Crystals of space group P6_3mc: elastic constant C13, transverse speed of sound, volume per atom and Young's modulus

This screening covers 12 crystals of space group P6_3mc. For each crystal, the elastic constant C13, transverse speed of sound, volume per atom and Young's modulus were computed at the PBE level using GPAW 26.7.0.

```
crystal,C13 (GPa),transverse speed of sound (km/s),volume per atom (Å³),Young's modulus (GPa)
NaSnSb,15.59,1.61,32.518,29.6
ZnHgS2,40.26,1.93,23.385,57.9
NbTlC2,39.17,2.05,16.511,91.5
Ga2InSb3,20.68,2.09,31.984,59.4
CaGa2GeTe,20.65,2.31,27.189,61.3
Ga2InAs3,26.55,2.49,25.796,80.3
TaGaC2,85.53,2.75,13.960,163.4
NbGaC2,85.64,3.21,13.879,153.5
VGaC2,91.99,3.46,12.518,154.2
MoSiC2,124.18,4.02,11.742,224.1
TiSiC2,119.69,4.68,11.857,202.1
SiC,53.88,7.64,10.563,429.8
```

Crystals with a larger volume per atom tend to have a lower Young's modulus. The trend is not strict. An example against the trend is CaGa2GeTe. Its volume per atom of 27.189 Å³ exceeds the 23.385 Å³ of ZnHgS2. Its Young's modulus of 61.3 GPa is nonetheless higher than that of ZnHgS2, which is 57.9 GPa. The 7 crystals that contain carbon have a mean volume per atom of 13.004 Å³. For the others, the mean is 28.174 Å³. The volume per atom of NaSnSb is the largest in this set, at 32.518 Å³. At the other end, SiC has a volume per atom of 10.563 Å³. The series VGaC2 12.518 Å³, NbGaC2 13.879 Å³, TaGaC2 13.960 Å³ differs only in one element, taken from successive rows of one group. Each step down the group raises the volume per atom.